Band gap, mean nearest-neighbour distance and electron affinity for a set of films that contain scandium

The table below lists the band gap, mean nearest-neighbour distance and electron affinity of 13 films that contain scandium, all calculated with r2SCAN in the unnamed plane-wave code.

| crystal | crystal structure | film | band gap (eV) | mean nearest-neighbour distance (Å) | electron affinity (eV) |
|---|---|---|---|---|---|
| Y2ScAlO6(11-20) | P-6m2 | 3.5 Å | 4.103 | 1.9468 | 2.01 |
| MgSc2GeO6(010) | P2_1/c | 10.6 Å | 3.617 | 1.9173 | 3.04 |
| ScZnGaO4(11-20) | R3m | 4.9 Å | 3.038 | 1.9077 | 2.94 |
| ScAlN2(010) | Pna2_1 | 3.4 Å | 2.493 | 1.8421 | 1.97 |
| YSc2Cu3O6(11-20) | – | 10 Å, Y at the surface | 2.133 | 1.8721 | 1.20 |
| ScInCdO4(11-20) | R3m | 8.7 Å | 2.000 | 2.0823 | 3.64 |
| ScTaO4(100) | Cmmm | 6.7 Å | 1.787 | 1.8868 | 5.48 |
| Sc2InN3(010) | Immm | 9.2 Å | 1.584 | 2.2248 | 2.58 |
| Sc2InCu3O6(11-20) | – | 10 Å, In at the surface | 1.121 | 1.8699 | 3.31 |
| Y2Sc3AlN6(010) | C2/m | 9.7 Å | 1.057 | 2.0936 | 1.78 |
| Sc2AlInN4(11-20) | R-3m | 6.3 Å | 0.993 | 2.0246 | 3.27 |
| Sc4AlInN6(010) | C2/m | 14.0 Å | 0.932 | 2.1136 | 2.56 |
| ScN(001) | rock salt | 15.8 Å | 0.333 | 2.2115 | 3.36 |

There is no obvious connection between the band gap and the electron affinity across these crystals. The electron affinity spans from 1.20 eV for YSc2Cu3O6(11-20) up to 5.48 eV for ScTaO4(100). Averaged over the 3 entries that contain yttrium, the electron affinity is 1.66 eV, while the remaining crystals average 3.21 eV.